Calculations with PET-OMat-S in UPET gave the change in volume per atom and distance to the site's neighbours of 10 lead-doped crystals that contain antimony, which are listed in the table.

| crystal | crystal structure | defect | change in volume (%) | mean distance to neighbours (Å) |
|---|---|---|---|---|
| GdSb | rock salt | Pb-doped, cell of 32 atoms | 0.17 | 3.18 |
| AlGaBiSb | P3m1 | Pb-doped, +0.75% biaxial strain in the (0001) plane, cell of 36 atoms | 0.96 | 3.00 |
| AlSb | Cmc2_1 | Pb-doped, +1.2% biaxial strain in the (11-20) plane, cell of 32 atoms | 1.10 | 2.99 |
| SnSbPS6 | R3 | Pb-doped, cell of 36 atoms | 2.04 | 2.91 |
| Cu2Sb | P4/nmm | Pb-doped, cell of 24 atoms | 0.82 | 2.86 |
| AlGa2SbAs2 | P3m1 | Pb-doped, cell of 24 atoms | 3.13 | 2.83 |
| CaMn2Sb2 | P-3m1 | Pb-doped, cell of 30 atoms | 0.23 | 2.78 |
| Al2Ga3SbAs4 | R3m | Pb-doped, cell of 30 atoms | 2.70 | 2.77 |
| BaPtSb | P-6m2 | Pb-doped, cell of 24 atoms | 0.85 | 2.76 |
| AlNi2AuSb2 | R3m | Pb-doped, cell of 24 atoms | 0.94 | 2.62 |

In this set, the distance to the site's neighbours did not follow the change in volume per atom in any clear way. The 3 crystals that contain gallium had a mean change in volume per atom of 2.26 %. The others had a mean of 0.88 %.